Computed elastic constant C11, density and elastic constant C12 for crystals of three elements

Using CP2K at the optB88-vdW level, I obtained the elastic constant C11, density and elastic constant C12 of 11 crystals of three elements, as listed below.

| crystal | C11 (GPa) | density (g/cm³) | C12 (GPa) |
|---|---|---|---|
| Cs2SnI6 (Fm-3m) | 18.01 | 4.7 | 11.34 |
| Al2Ge2Te5 (P-3m1) | 53.39 | 5.4 | 52.22 |
| GaInSe2 (R3m) | 67.07 | 5.0 | 22.06 |
| In2SbAs (R3m) | 70.23 | 5.3 | 28.11 |
| La2WS6 (R-3) | 90.57 | 5.4 | 44.35 |
| ZrSiTe (P4/nmm) | 173.01 | 5.9 | 31.54 |
| SrSiN2 (P4/nmm) | 199.39 | 4.6 | 199.80 |
| ScAgO2 (R-3m) | 207.69 | 5.5 | 66.60 |
| Ba2HfO4 (I4/mmm) | 229.24 | 7.2 | 59.44 |
| HfTaC2 (P4/mmm) | 553.18 | 13.5 | 178.37 |
| TaVC2 (P4/mmm) | 596.50 | 10.4 | 209.78 |

In most cases, the crystal with the higher elastic constant C12 also has the higher elastic constant C11. I note an exception in Al2Ge2Te5 and In2SbAs: Al2Ge2Te5 has the higher elastic constant C12 (52.22 GPa, against 28.11 GPa for In2SbAs), while its elastic constant C11 of 53.39 GPa is lower than the 70.23 GPa of In2SbAs. Among these crystals, the elastic constant C12 of TaVC2 is highest, at 209.78 GPa, while that of Cs2SnI6 is lowest, at 11.34 GPa.